### Maximum zone-centre phonon frequency without LO shift, elastic constant C13 and effective electron mass of crystals of space group P3m1

Below you'll find maximum zone-centre phonon frequency without LO shift, elastic constant C13 and effective electron mass for 20 crystals of space group P3m1. These are calculated values. I used GPAW with PBEsol.

\begin{tabular}{lrrr}
\hline
crystal & max. phonon at Γ, no LO shift (cm⁻¹) & C13 (GPa) & electron mass (mₑ) \\
\hline
CaZn3O4 & 590 & 91.4 & 0.215 \\
SrHfS3 & 356 & 50.4 & 0.777 \\
CuAgCl2 & 268 & 48.7 & 0.178 \\
ZnHgS2 & 326 & 48.5 & 0.069 \\
Zn2CdHgS4 & 335 & 47.5 & 0.108 \\
Zn3HgSeS3 & 330 & 45.5 & 0.109 \\
MgZnHgS3 & 361 & 44.4 & 0.123 \\
Zn3Cd3Se2S4 & 331 & 44.3 & 0.117 \\
Zn3HgSe2S2 & 325 & 43.5 & 0.086 \\
MgHgS2 & 328 & 42.8 & 0.116 \\
MgZn2Se3 & 310 & 36.7 & 0.115 \\
Al2SbAs & 354 & 31.2 & 0.103 \\
MgBeHg2Te4 & 451 & 28.9 & 0.048 \\
LiCrPBr & 363 & 28.9 & 1.111 \\
MgZn2BeTe4 & 460 & 27.4 & 0.134 \\
InAlSb2 & 303 & 27.4 & 0.047 \\
MgZnCd2Te4 & 266 & 26.2 & 0.089 \\
CaMgTe2 & 244 & 26.1 & 0.210 \\
CaMg2BiAs & 259 & 24.8 & 0.086 \\
NaLi5As2 & 424 & 11.3 & 0.328 \\
\hline
\end{tabular}

Elastic constant C13 and maximum zone-centre phonon frequency without LO shift don't seem related here. Neither one tells you much about the other. The highest elastic constant C13 in the table belongs to CaZn3O4 (91.4 GPa). The lowest belongs to NaLi5As2 (11.3 GPa). One caveat: some of these crystals exist only on paper. Whether all of them can be made is not shown by these calculations.